This table brings together 8 crystals of space group P-6 and reports their density and volume per atom, which we compute with PET-OMAD-S in UPET 0.3.1. The formula alone determines the mean atomic mass, so this column is not a calculated result.

```
crystal    density (g/cm³)  mean atomic mass (u)  volume per atom (Å³)
MgAuPt4              17.98                   167                  15.4
TaPt6SiGe            17.49                   161                  15.3
Ta4NbVN6             12.07                    79                  10.9
Ta3B3N8               7.39                    49                  11.0
Ti6GaSiB              5.01                    44                  14.6
NbVN2                 7.46                    43                   9.6
Nb3B3N8               4.58                    30                  11.0
V3B3N8                3.70                    21                   9.5
```

The mean atomic mass and the volume per atom mostly rise together in this table. Compare Ta4NbVN6 with Ti6GaSiB: the mean atomic mass of Ta4NbVN6, 79 u, exceeds that of Ti6GaSiB, 44 u, yet the volume per atom of Ta4NbVN6, 10.9 Å³, is smaller than the 14.6 Å³ of Ti6GaSiB. The 5 crystals that contain nitrogen have a mean volume per atom of 10.4 Å³, the others one of 15.1 Å³. The volume per atom ranges from 9.5 Å³ for V3B3N8 to 15.4 Å³ for MgAuPt4.